### Point defects in crystals that contain arsenic: maximum gap near the Fermi level, change in volume per atom and distance to the site's neighbours

The table below lists the maximum gap near the Fermi level, change in volume per atom and distance to the site's neighbours of 10 point defects in crystals that contain arsenic, calculated with PBEsol in GPAW.

\begin{tabular}{lrrrrr}
\hline
crystal & crystal structure & defect & max. gap near the Fermi level (eV) & change in volume (\%) & mean distance to neighbours (Å) \\
\hline
Ga3As2P & P3m1 & Be-doped, cell of 24 atoms & 0.91 & -2.60 & 2.24 \\
GaAlAs2 & F-43m & 25\% Sn & 0.35 & 3.75 & 2.63 \\
LiBeAs & P4/nmm & Ge-doped, cell of 24 atoms & 0.66 & -0.15 & 2.34 \\
B3BiSbAs & P3m1 & Si-doped, cell of 24 atoms & 0.47 & -0.69 & 2.10 \\
B5Sb2AsP2 & R3m & Bi-doped, cell of 30 atoms & 0.26 & 0.93 & 2.26 \\
Al5GaAs6 & Pmm2 & Si-doped, cell of 24 atoms & 0.90 & 0.06 & 2.43 \\
Tl3AsS3 & R3m & Sn-doped, +1.6\% biaxial strain in the (0001) plane, cell of 28 atoms & 0.52 & 0.34 & 2.46 \\
Al3AsP2 & C222 & 12.5\% Se & 1.10 & 0.49 & 2.53 \\
Ga3AlAs4 & P-43m & B-doped, cell of 32 atoms & 0.77 & -3.04 & 2.14 \\
AlAs & zinc blende & Mg-doped, cell of 32 atoms & 1.34 & 0.91 & 2.57 \\
\hline
\end{tabular}

Mg-doped AlAs came out with the largest maximum gap near the Fermi level, 1.34 eV, while Bi-doped B5Sb2AsP2 had the smallest maximum gap near the Fermi level, 0.26 eV. We found no clear connection between the maximum gap near the Fermi level and the change in volume per atom of these crystals. Averaged over the 5 crystals that contain aluminium, the maximum gap near the Fermi level was 0.89 eV. For the remaining crystals the mean was 0.56 eV.